# Maximum gap near the Fermi level and maximum shift of a host atom calculated for fluorine interstitials

The table lists the maximum gap near the Fermi level and maximum shift of a host atom of 13 fluorine interstitials, calculated with PBE in VASP.

<table>
<tr><th>crystal</th><th>crystal structure</th><th>defect</th><th>max. gap near the Fermi level (eV)</th><th>max. shift of a host atom (Å)</th></tr>
<tr><td>MgF2</td><td>Imma</td><td>F interstitial, cell of 25 atoms</td><td>5.835</td><td>0.939</td></tr>
<tr><td>AlGa2P3</td><td>P3m1</td><td>F interstitial, cell of 25 atoms</td><td>1.645</td><td>0.185</td></tr>
<tr><td>HfTiSi2O8</td><td>Cmmm</td><td>F interstitial, cell of 25 atoms</td><td>1.366</td><td>1.280</td></tr>
<tr><td>InP</td><td>zinc blende</td><td>F interstitial, cell of 33 atoms</td><td>0.506</td><td>0.133</td></tr>
<tr><td>WO3</td><td>ReO3 type</td><td>F interstitial, cell of 33 atoms</td><td>0.572</td><td>0.029</td></tr>
<tr><td>LiMgN</td><td>Imm2</td><td>F interstitial, −2.4% biaxial strain in the (110) plane, cell of 25 atoms</td><td>2.346</td><td>0.102</td></tr>
<tr><td>Al5GaAs5P</td><td>Pm</td><td>F interstitial, cell of 25 atoms</td><td>1.407</td><td>0.325</td></tr>
<tr><td>AlInO3</td><td>R3c</td><td>F interstitial, cell of 41 atoms</td><td>2.167</td><td>0.274</td></tr>
<tr><td>TiSi2O6</td><td>C222</td><td>F interstitial, cell of 37 atoms</td><td>3.759</td><td>0.570</td></tr>
<tr><td>AlF3</td><td>R-3c</td><td>F interstitial, cell of 33 atoms</td><td>6.714</td><td>0.106</td></tr>
<tr><td>Si3GeSn2N8</td><td>Imm2</td><td>F interstitial, cell of 29 atoms</td><td>1.364</td><td>0.155</td></tr>
<tr><td>BaMg2Bi2</td><td>P-3m1</td><td>F interstitial, +1.5% biaxial strain in the (0001) plane, cell of 31 atoms</td><td>0.424</td><td>0.243</td></tr>
<tr><td>Hf3GeO8</td><td>P-43m</td><td>F interstitial, cell of 25 atoms</td><td>4.177</td><td>0.222</td></tr>
</table>

Of the crystals listed, the F interstitial in HfTiSi2O8 has the largest maximum shift of a host atom (1.280 Å) and the F interstitial in WO3 the smallest (0.029 Å). A plot of the maximum gap near the Fermi level against the maximum shift of a host atom would show no clear trend for this set. Crystals that contain silicon, 3 in this table, reach a mean maximum shift of a host atom of 0.668 Å. The remaining crystals have a mean of 0.256 Å.